## Worked example: mean nearest-neighbour distance, density of states near the Fermi level and work function of films that contain tantalum

Here we look at 9 films that contain tantalum. Their mean nearest-neighbour distance, density of states near the Fermi level and work function were calculated with optB88-vdW, using CP2K, and are collected in the table.

| crystal | film | mean nearest-neighbour distance (Å) | DOS within 0.2 eV of the Fermi level (states/eV per atom) | work function (eV) |
|---|---|---|---|---|
| Ta4V3Mo2C9(001) | 14 Å, Mo at the surface | 2.12 | 0.49 | 4.63 |
| Ta2Ni5Pd5Si5Ge3(100) | 8 Å, Ta at the surface | 2.39 | 0.51 | 4.50 |
| TaC(110) | 8 Å, Ta at the surface | 2.04 | 0.33 | 4.49 |
| Ta3Nb2C5(110) | 8 Å, Nb at the surface | 2.05 | 0.36 | 4.34 |
| Ta2VC3(001) | 14 Å, Ta at the surface | 2.14 | 0.59 | 4.33 |
| Ta4Nb2V3C9(001) | 14 Å, Nb at the surface | 2.13 | 0.59 | 4.03 |
| Ti2Ta3C5(110) | 8 Å, Ti at the surface | 2.02 | 0.37 | 3.93 |
| Hf2Ta4V3C9(001) | 14 Å, Hf at the surface | 2.14 | 0.45 | 3.55 |
| Zr2Ta3C5(110) | 8 Å, Zr at the surface | 2.06 | 0.27 | 3.49 |

- Crystals with a larger mean nearest-neighbour distance mostly have a higher density of states near the Fermi level as well.
- Check Zr2Ta3C5(110) and Ti2Ta3C5(110) for yourself. Zr2Ta3C5(110) has the larger mean nearest-neighbour distance (2.06 Å, against 2.02 Å for Ti2Ta3C5(110)), yet its density of states near the Fermi level (0.27 states/eV per atom) is lower than that of Ti2Ta3C5(110) (0.37 states/eV per atom).
- A mean density of states near the Fermi level of 0.53 states/eV per atom is found for the 4 crystals that contain vanadium, and one of 0.37 states/eV per atom for the rest.